**Results for silicon-doped crystals: substitution energy and distance to the site's neighbours**

Below you will find substitution energy and distance to the site's neighbours of 13 silicon-doped crystals. The numbers come from PET-OMat-S+D3(BJ) calculations run in UPET 0.3.1.

```
crystal      crystal structure                             defect  substitution energy (eV)  mean distance to neighbours (Å)
LaGaO3                    R-3c         Si-doped, cell of 30 atoms                    −1.469                            1.827
Al2GaB3P3N3              P-62m         Si-doped, cell of 36 atoms                    −0.435                            1.699
AlGa3P4                  P-43m         Si-doped, cell of 32 atoms                     0.934                            2.275
Ga2SeS                   P-6m2         Si-doped, cell of 32 atoms                     0.934                            2.376
InSe                       R3m         Si-doped, cell of 28 atoms                     0.985                            2.423
Ga4TeSeS2                 P3m1         Si-doped, cell of 32 atoms                     1.188                            2.273
In4As3P                  P-43m         Si-doped, cell of 32 atoms                     1.306                            2.568
Ga2In2TeSe3               P3m1         Si-doped, cell of 32 atoms                     1.328                            2.456
In2TeSe                 P6_3mc         Si-doped, cell of 32 atoms                     1.339                            2.439
Mg6BiSbAs2                Fmm2         Si-doped, cell of 50 atoms                     1.513                            2.603
Sb2TeSe2                   R3m         Si-doped, cell of 35 atoms                     1.816                            2.821
ZrHf3O8                   Amm2         Si-doped, cell of 24 atoms                     2.939                            1.699
C                            –  Si-doped, sheet, cell of 32 atoms                     4.203                            1.718
```

We could not find any clear link between substitution energy and distance to the site's neighbours in these results. Averaged over the 6 crystals that contain selenium, the distance to the site's neighbours is 2.465 Å. The others average 2.056 Å. For the record, the defects carry no charge, and the energies assume atoms are exchanged with the pure elements.